Calculated substitution energy and change in volume per atom of point defects in crystals that contain silicon

This table gives the substitution energy and change in volume per atom of 17 point defects in crystals that contain silicon. All values were calculated with MACE-MPA-0+D3(BJ) using MACE.

| crystal | crystal structure | defect | substitution energy (eV) | change in volume (%) |
|---|---|---|---|---|
| Mg4Si3SnN8 | C2 | Ge-doped, cell of 32 atoms | 2.2 | 1.584 |
| SiC | wurtzite | P-doped, −0.75% biaxial strain in the (0001) plane, cell of 36 atoms | 1.1 | 0.044 |
| SiS2 | Ibam | As-doped, cell of 36 atoms | 1.9 | 1.119 |
| Zn4SiSnO8 | I-4 | Li-doped, cell of 28 atoms | -0.2 | -1.022 |
| Mg2TiSiO6 | R3 | B-doped, cell of 40 atoms | 2.1 | 2.155 |
| MgSiN2 | Pna2_1 | Au-doped, cell of 32 atoms | 5.0 | 1.380 |
| HfSi2SnO8 | Cmm2 | Cl-doped, cell of 24 atoms | 3.7 | 4.301 |
| SiGe5N8 | Pm | In-doped, cell of 28 atoms | 2.3 | 3.692 |
| Si2GeN4 | Cc | Sb-doped, cell of 28 atoms | 4.7 | 4.764 |
| SiGe | R-3m | Ga-doped, cell of 28 atoms | 0.2 | 0.515 |
| SrSi2 | P4_132 | Ge-doped, cell of 24 atoms | 0.0 | 0.845 |
| Si3GeO8 | Cmmm | Al-doped, cell of 24 atoms | 0.5 | 1.121 |
| SiO2 | P3_221 | N-doped, cell of 27 atoms | 5.2 | 0.249 |
| Si2N2O | Cmc2_1 | S-doped, cell of 30 atoms | 3.3 | 2.442 |
| Zn2SiO4 | I-42d | In-doped, cell of 28 atoms | 5.8 | 4.771 |
| SiGeO4 | I4_1md | Ga-doped, cell of 36 atoms | 0.6 | 0.193 |
| BaSi2 | P4_332 | Ga-doped, cell of 24 atoms | -0.2 | 0.676 |

I obtain the largest change in volume per atom for In-doped Zn2SiO4, with 4.771 %, and the smallest for Li-doped Zn4SiSnO8, with -1.022 %. As a rule, though with some exceptions, I find a larger change in volume per atom for crystals whose substitution energy is higher.

The tendency does not hold for N-doped SiO2 and B-doped Mg2TiSiO6. The substitution energy of N-doped SiO2 is higher (5.2 eV, against 2.1 eV for B-doped Mg2TiSiO6). Its change in volume per atom is smaller (0.249 %, against 2.155 %). I also find the tendency broken for P-doped SiC and Ge-doped SrSi2. Here P-doped SiC has a substitution energy of 1.1 eV and Ge-doped SrSi2 one of 0.0 eV, so the substitution energy of P-doped SiC is higher, but the change in volume per atom of P-doped SiC is smaller, at 0.044 % against 0.845 %. I find a mean change in volume per atom of 2.772 % for the 5 crystals that contain nitrogen, and 1.247 % for the rest.